For 8 crystals of space group P-4m2, the elastic constant C11 and elastic constant C13 were obtained from PET-OMAD-S calculations carried out with UPET, and the results are collected in the following table.

```
crystal   C11 (GPa)  C13 (GPa)
KGaCuAs2         66      19.41
KNaHgTe2         32      19.61
AlTlSb2          77      35.28
HfSiGe2          78      75.46
InBN2           395     146.33
GaBN2           508     169.27
AlBN2           538     169.80
WSiC2           347     201.05
```

The extremes of the elastic constant C11 in this set are AlBN2, at 538 GPa, and KNaHgTe2, at 32 GPa, the former being the highest and the latter the lowest. As a rule, those crystals whose elastic constant C11 is higher also have an elastic constant C13 that is higher. An exception is GaBN2 compared with WSiC2. Its elastic constant C11 is higher: 508 GPa versus 347 GPa. Its elastic constant C13 is lower: 169.27 GPa versus 201.05 GPa. The 3 crystals that contain boron have a mean elastic constant C11 of 480 GPa, compared with 120 GPa for the others.